## Values of defect formation energy, maximum shift of a host atom and gap between filled and empty levels for point defects in crystals that contain zinc

Here 8 point defects in crystals that contain zinc are listed with defect formation energy, maximum shift of a host atom and gap between filled and empty levels. These values were calculated in VASP 6.6.1 with PBE.

<table>
<tr><th>crystal</th><th>crystal structure</th><th>defect</th><th>defect formation energy (eV)</th><th>max. shift of a host atom (Å)</th><th>gap between filled and empty levels (eV)</th></tr>
<tr><td>ZnAl2O4</td><td>spinel</td><td>Al-on-Zn antisite, cell of 28 atoms</td><td>-0.352</td><td>0.1</td><td>0.00</td></tr>
<tr><td>Cu2ZnSnSe4</td><td>I-42m</td><td>O interstitial, cell of 33 atoms</td><td>-0.095</td><td>0.5</td><td>0.00</td></tr>
<tr><td>MgZn3O4</td><td>Pm-3m</td><td>Mg-on-Zn antisite, cell of 32 atoms</td><td>-2.893</td><td>0.0</td><td>1.14</td></tr>
<tr><td>ZnCdTe2</td><td>R3m</td><td>Te vacancy (next to 1 Cd and 3 Zn), cell of 27 atoms</td><td>2.489</td><td>1.6</td><td>1.15</td></tr>
<tr><td>Zn4CdO5</td><td>Cm</td><td>O vacancy (site 4 of 5), cell of 29 atoms</td><td>3.743</td><td>0.2</td><td>1.23</td></tr>
<tr><td>MgZn2O3</td><td>P3m1</td><td>Mg-on-Zn antisite (site 1 of 2), +0.75% biaxial strain in the (0001) plane, cell of 24 atoms</td><td>-2.420</td><td>0.0</td><td>1.41</td></tr>
<tr><td>MgZnSn2O6</td><td>R3</td><td>Mg-on-Zn antisite, cell of 40 atoms</td><td>-2.890</td><td>0.0</td><td>1.98</td></tr>
<tr><td>Mg3ZnF8</td><td>Pmmm</td><td>Zn-on-Mg antisite (site 2 of 3), cell of 36 atoms</td><td>3.758</td><td>0.1</td><td>5.17</td></tr>
</table>

The mean maximum shift of a host atom is 0.1 Å for crystals that contain oxygen. There are 5 of them. The remaining crystals average 0.7 Å. In most pairs of crystals, the one with the higher defect formation energy also has the larger maximum shift of a host atom. Compare the Zn-on-Mg antisite in Mg3ZnF8 with the O interstitial in Cu2ZnSnSe4. The defect formation energy of the Zn-on-Mg antisite in Mg3ZnF8 is higher: 3.758 eV against -0.095 eV. The maximum shift of a host atom of the Zn-on-Mg antisite in Mg3ZnF8 is smaller: 0.1 Å against 0.5 Å. All defects here carry no charge. Atoms are exchanged with the pure elements in the energy reference.